# Table of elastic constant C13 and elastic constant C33 for crystals that contain indium

The elastic constant C13 and elastic constant C33 given below were computed for 10 crystals that contain indium at the SevenNet-0 level, with SevenNet used for all runs.

```
crystal,structure,C13 (GPa),C33 (GPa)
CsInPb2F6,R3,11,14.0
GaInSe3,R3c,15,32.2
AlInSbN,R3m,43,70.4
AlGa3In2As6,P3m1,30,92.2
InNi2AuBi,P3m1,73,109.3
GaInBAs3,P3m1,44,120.0
InBP2,P-4m2,86,145.2
YGa2InN4,P-42m,104,169.3
La2AlInO6,R-3,89,246.6
AlInCu2O4,P-3m1,107,451.1
```

Where a crystal has a higher elastic constant C13 than another, its elastic constant C33 is in most cases higher as well. Exceptions exist, such as AlInSbN compared with AlGa3In2As6. The elastic constant C13 of AlInSbN (43 GPa) is higher than that of AlGa3In2As6 (30 GPa), but its elastic constant C33 (70.4 GPa) is lower than 92.2 GPa. Of all entries, AlInCu2O4 has the highest elastic constant C33, at 451.1 GPa, while CsInPb2F6 has the lowest elastic constant C33, at 14.0 GPa. Of the crystals listed, 4 contain aluminium. Their mean elastic constant C33 is 215.1 GPa, against 98.3 GPa for the remainder.